# Calculated gap between filled and empty levels and maximum atomic spin moment of point defects in crystals that contain tin

I calculated the gap between filled and empty levels and maximum atomic spin moment for 7 point defects in crystals that contain tin with PBE+D3(BJ), using VASP, and list the results below. The crystal structures were relaxed beforehand with r2SCAN.

| crystal | crystal structure | defect | gap between filled and empty levels (eV) | max. spin moment of an atom (μB) |
|---|---|---|---|---|
| SiGe2Sn3N8 | Pm | Sn vacancy (site 1 of 3), cell of 27 atoms | 0.051 | 0.61 |
| MgSnO3 | R-3 | Li-doped, cell of 40 atoms | 0.000 | 0.11 |
| SnC | zinc blende | Bi-doped, cell of 32 atoms | 0.000 | 0.09 |
| SnO2 | I4_1/amd | N-doped, cell of 30 atoms | 1.285 | 0.58 |
| Rb2SnCl6 | Fm-3m | Al-doped, cell of 36 atoms | 0.000 | 0.10 |
| GeSnO4 | Pc | Al-doped, cell of 24 atoms | 0.279 | 0.36 |
| Ge2SnO6 | C2/c | Bi-doped, cell of 36 atoms | 0.029 | 0.17 |

Crystals with a larger maximum atomic spin moment mostly have a larger gap between filled and empty levels as well. The Sn vacancy in SiGe2Sn3N8 goes against this. Its maximum atomic spin moment is larger than that of N-doped SnO2 (0.61 μB against 0.58 μB), yet its gap between filled and empty levels is smaller (0.051 eV against 1.285 eV).